## Calculated band gap, mean nearest-neighbour distance and effective hole mass of crystals that contain bromine

I used VASP with PBEsol to calculate the band gap, mean nearest-neighbour distance and effective hole mass for 9 crystals that contain bromine. The table gives the values I obtained.

| crystal | structure | band gap (eV) | mean nearest-neighbour distance (Å) | hole mass (mₑ) |
|---|---|---|---|---|
| In2BrCl | Amm2 | 0.65 | 2.899 | 0.3 |
| Mg2PBr | P-6m2 | 0.78 | 2.647 | 0.6 |
| Rb2TeBr3Cl3 | R3m | 2.13 | 2.849 | 1.6 |
| Hg2IBr | I4mm | 1.38 | 2.637 | 0.6 |
| Rb2BrClO6 | Cm | 3.90 | 1.873 | 2.3 |
| TlPbBrCl2 | Pmma | 1.95 | 2.942 | 0.4 |
| CsKSI3Br3 | R3m | 0.66 | 2.831 | 0.8 |
| Cs2SnBr3Cl3 | R3m | 1.76 | 2.794 | 1.1 |
| Cs2Pb2BrCl5 | Cmmm | 1.87 | 2.988 | 0.2 |

Crystals with a larger mean nearest-neighbour distance mostly have a smaller effective hole mass, though this is a tendency and not a strict rule. I noticed at least one case that does not fit. With 2.849 Å, the mean nearest-neighbour distance of Rb2TeBr3Cl3 is larger than the 2.637 Å of Hg2IBr, but the effective hole mass of Rb2TeBr3Cl3 is larger, at 1.6 mₑ against 0.6 mₑ. I found the largest mean nearest-neighbour distance for Cs2Pb2BrCl5, at 2.988 Å, while the smallest belongs to Rb2BrClO6, at 1.873 Å.

Band gaps calculated with PBEsol are usually smaller than measured ones. Whether all of these crystals can be made is not something calculations of this kind can show, and some are known only on paper.